The table below covers 9 point defects in crystals that contain nitrogen and gives the change in volume per atom, distance to the site's neighbours and density of states near the Fermi level of each. r2SCAN calculations in VASP supply every value.

```
crystal,crystal structure,defect,change in volume (%),mean distance to neighbours (Å),DOS within 0.4 eV of the Fermi level (states/eV per atom)
In3AsPN,P3m1,25% O,2.927,2.5395,0.094
TaNb3N4,Imm2,8.33% Bi,2.441,2.4206,0.134
ZrAlN2,P-3m1,25% C,4.317,2.2051,0.191
ZrN,rock salt,12.5% Li,-1.731,2.3150,0.254
Zr2HfCN2,P3m1,12.5% S,3.894,2.4988,0.257
Zr2Hf3N5,Immm,10% C,0.880,2.2567,0.286
MoN,P6_3mc,"Mn-doped, cell of 32 atoms",-1.144,2.1278,0.384
Nb3Mo3C5N,P31m,16.7% Bi,3.437,2.5330,0.451
Ti8CN3,P-4m2,"S-doped, cell of 24 atoms",4.458,2.2567,0.507
```

The change in volume per atom ranges from -1.731 % for ZrN with 12.5% Li to 4.458 % for S-doped Ti8CN3. Knowing the density of states near the Fermi level of a crystal here tells little about its change in volume per atom. The 3 crystals that contain carbon have a mean change in volume per atom of 3.930 %. The others average 1.282 %.